We ran PET-OMat-S+D3(BJ) calculations in UPET on 12 crystals that contain tin, and what you see in the table are the resulting formation energy and Poisson's ratio.

```
crystal             formation energy (eV/atom)  Poisson's ratio
MgSn2I3Br3 (P-31m)                     -1.0790           0.3383
Ge3SnS8 (I-42m)                        -0.4127           0.2908
PtSnS4 (P3m1)                          -0.4994           0.2507
Cd2Sn2AsP3 (C2)                        -0.0673           0.2935
ZrHfSnSe6 (P312)                       -0.9630           0.2599
K2SnBr6 (Fm-3m)                        -1.4764           0.2963
GeSnBi4Te8 (Cm)                        -0.2097           0.3218
PtSnS4 (C2/m)                          -0.5104           0.2485
Si4GeSnN8 (Pm)                         -0.7939           0.3181
Sn3SeS5 (Cm)                           -0.5139           0.2629
TiSn3SeS7 (Cm)                         -0.6849           0.2574
TiSn2Se5S (P3m1)                       -0.6173           0.2647
```

- For Poisson's ratio, the two ends are MgSn2I3Br3 at 0.3383 and PtSnS4 (C2/m) at 0.2485.
- For Poisson's ratio and formation energy, there's no clear pattern across the table.
- The 6 crystals that contain sulfur have a mean Poisson's ratio of 0.2625, and the rest have one of 0.3046.
- So two crystals can match in Poisson's ratio and still differ in formation energy: Cd2Sn2AsP3 and K2SnBr6 have 0.2935 and 0.2963, but -0.0673 eV/atom and -1.4764 eV/atom.